For 8 crystals that contain zinc, the table gives the minimum direct gap and effective electron mass obtained from LAK calculations in VASP. Relaxation of the crystal structures had been done beforehand with PBEsol. The column of mean atomic mass needs no calculation, since it follows from the formula.

```
crystal           minimum direct gap (eV)  electron mass (mₑ)  mean atomic mass (u)
ZnSn2O5 (Cmcm)                        1.9                 0.2                    48
ZnP4 (P4_12_12)                       1.2                 0.6                    38
ZnCdHgSe3 (Imm2)                      0.9                 0.1                   103
Zn4SiSnO8 (C2/m)                      2.2                 0.3                    38
TiZnO3 (C2/m)                         4.1                 1.4                    32
Zn2Te3O8 (C2/c)                       3.8                 1.7                    49
ZnSnO3 (C2/m)                         1.7                 0.2                    46
ZnPbTe2 (P-4m2)                       1.7                 0.2                   132
```

The largest minimum direct gap in the table belongs to TiZnO3 (4.1 eV), the smallest to ZnCdHgSe3 (0.9 eV). Taken over the whole table, a larger effective electron mass is mostly found together with a larger minimum direct gap. The tendency does not hold for ZnSn2O5 and ZnP4. Of the two, ZnSn2O5 has the larger minimum direct gap (1.9 eV against 1.2 eV), while its effective electron mass is smaller: 0.2 mₑ against 0.6 mₑ. Of the entries, 5 contain oxygen, and their mean minimum direct gap is 2.7 eV, compared with 1.3 eV for the remaining crystals.